Surface energy, mean nearest-neighbour distance and work function for a set of films with (110) faces that contain gold

Using the unnamed code at the r2SCAN level, we obtained the surface energy, mean nearest-neighbour distance and work function of 13 films with (110) faces that contain gold, as listed below.

```
crystal	crystal structure	film	surface energy (J/m²)	mean nearest-neighbour distance (Å)	work function (eV)
AuO(110)	P2_1/c	7.8 Å	1.18	2.010	6.435
Au(110)	fcc	5.7 Å	1.07	2.775	4.976
Al3Ni2Au3(110)	P4mm	6.9 Å	0.98	2.542	4.718
V8Au(110)	I4/mmm	12.5 Å	3.22	2.544	4.657
Zn2AuPd(110)	Heusler	4.4 Å	1.09	2.665	4.641
Au2PbP2(110)	Cmcm	12.7 Å	0.44	2.404	4.594
Nb8Au(110)	I4/mmm	6.8 Å	2.67	2.786	4.516
InAu3Sb2(110)	I4/mmm	5.6 Å	0.50	2.739	4.504
In2Au(110)	antifluorite	11.8 Å	0.68	2.824	4.358
InAuSn(110)	C2/m	10.7 Å	0.58	2.757	4.218
Sc3AuRu2(110)	P4/mmm	9.2 Å	1.85	2.710	4.027
Hf2Au(110)	I4/mmm	11.3 Å	2.10	2.879	3.906
Zr4AgAu(110)	P4/mmm	9.2 Å	1.83	2.914	3.772
```

Of all entries, AuO(110) has the largest work function (6.435 eV) and Zr4AgAu(110) the smallest (3.772 eV). A larger work function mostly goes together with a smaller mean nearest-neighbour distance. For Au(110) and Au2PbP2(110), the trend does not hold: the work function is 4.976 eV for Au(110) and 4.594 eV for Au2PbP2(110), whereas the mean nearest-neighbour distance is 2.775 Å and 2.404 Å, respectively, so the mean nearest-neighbour distance of Au(110) is larger.